## Elastic constant C13, density and elastic constant C33 for crystals of 5 elements

The table holds calculated elastic constant C13, density and elastic constant C33. It covers 15 crystals of 5 elements. The method is SevenNet-l3i5, and the program is SevenNet 0.13.0. The mean atomic mass follows directly from the formula of each crystal.

| crystal | structure | C13 (GPa) | density (g/cm³) | mean atomic mass (u) | C33 (GPa) |
|---|---|---|---|---|---|
| BaSr5GaBiO2 | P4/mmm | 16.18 | 5.06 | 89 | 50.26 |
| LaCeTa2SeS | P4mm | 43.76 | 8.27 | 125 | 96.84 |
| Sr2Cu2SeSF2 | P4mm | 44.64 | 5.23 | 56 | 80.10 |
| Ca6Ti2ZnCoO12 | R32 | 55.27 | 3.97 | 30 | 242.81 |
| MgHgGeSnO6 | R3 | 63.48 | 7.14 | 51 | 169.14 |
| TiSi2GeSn2C2 | P3m1 | 65.09 | 4.76 | 55 | 178.04 |
| TaNb3In2Ge4Sb2 | I4mm | 85.14 | 8.74 | 102 | 148.86 |
| YScAlBiO6 | R3 | 90.39 | 6.05 | 47 | 172.93 |
| LaScTiAlO6 | R3 | 98.25 | 5.05 | 35 | 228.29 |
| BaSrTiSnO6 | I-4 | 104.17 | 6.01 | 49 | 260.62 |
| Sc2TaNbFe2Ru2 | P4mm | 111.93 | 9.05 | 85 | 141.55 |
| ZrHfNbAlO8 | I-4 | 112.95 | 6.57 | 43 | 299.85 |
| Ni6IrRuSi6Ge2 | R3 | 127.30 | 7.97 | 60 | 193.90 |
| Ti2TaMoCN3 | P3m1 | 132.31 | 8.44 | 53 | 581.44 |
| TaV2MoCN3 | P3m1 | 215.21 | 9.07 | 54 | 756.78 |

A higher elastic constant C33 tends to go with a higher elastic constant C13. Ca6Ti2ZnCoO12 and Sc2TaNbFe2Ru2 run against this tendency. The elastic constant C33 of Ca6Ti2ZnCoO12 is higher, at 242.81 GPa against 141.55 GPa. Yet its elastic constant C13 is lower, at 55.27 GPa against 111.93 GPa. For the 3 crystals that contain carbon, the elastic constant C13 averages 137.54 GPa. For all others it averages 79.45 GPa. The elastic constant C13 ranges from 16.18 GPa for BaSr5GaBiO2 to 215.21 GPa for TaV2MoCN3.

Some crystals in this set exist only on paper. Calculations of this kind cannot tell which ones can be made.